The density of states near the Fermi level and Fermi velocity of 13 crystals that contain sulfur were computed with PBEsol in Elk 10.4.9. The table collects the results. The structures used here had been relaxed with PBE.

| crystal | DOS within 0.2 eV of the Fermi level (states/eV per atom) | mean Fermi velocity (×10⁵ m/s) |
|---|---|---|
| CdSnSeS (P4/mmm) | 0.19 | 7.222 |
| TiS (zinc blende) | 1.38 | 2.528 |
| HgSbS2 (R-3m) | 0.51 | 6.181 |
| ZrSbS2 (Pmm2) | 0.57 | 3.846 |
| ZrWS2 (Pmm2) | 0.55 | 4.643 |
| TiS (rock salt) | 1.03 | 5.334 |
| ScS (rock salt) | 0.54 | 7.174 |
| Hg2SeS (R-3m) | 0.52 | 5.131 |
| CuS (P4_2/mmc) | 0.39 | 6.236 |
| MnS (rock salt) | 0.54 | 5.547 |
| AuSbS2 (R-3m) | 0.30 | 6.697 |
| TiS (NiAs type) | 0.60 | 2.704 |
| LaS (rock salt) | 0.58 | 6.903 |

There is a tendency for the density of states near the Fermi level to decrease as the Fermi velocity increases. Compare LaS and Hg2SeS. The Fermi velocity is 6.903 ×10⁵ m/s for LaS and 5.131 ×10⁵ m/s for Hg2SeS. The density of states near the Fermi level of LaS, 0.58 states/eV per atom, is nevertheless higher than that of Hg2SeS, 0.52 states/eV per atom. TiS (rock salt) and ZrSbS2 likewise depart from the trend. Of the two, TiS (rock salt) has the higher Fermi velocity (5.334 ×10⁵ m/s and 3.846 ×10⁵ m/s). The density of states near the Fermi level of TiS (rock salt) (1.03 states/eV per atom) is nonetheless higher than that of ZrSbS2 (0.57 states/eV per atom). TiS (zinc blende) has the highest density of states near the Fermi level, at 1.38 states/eV per atom, and CdSnSeS the lowest, at 0.19 states/eV per atom.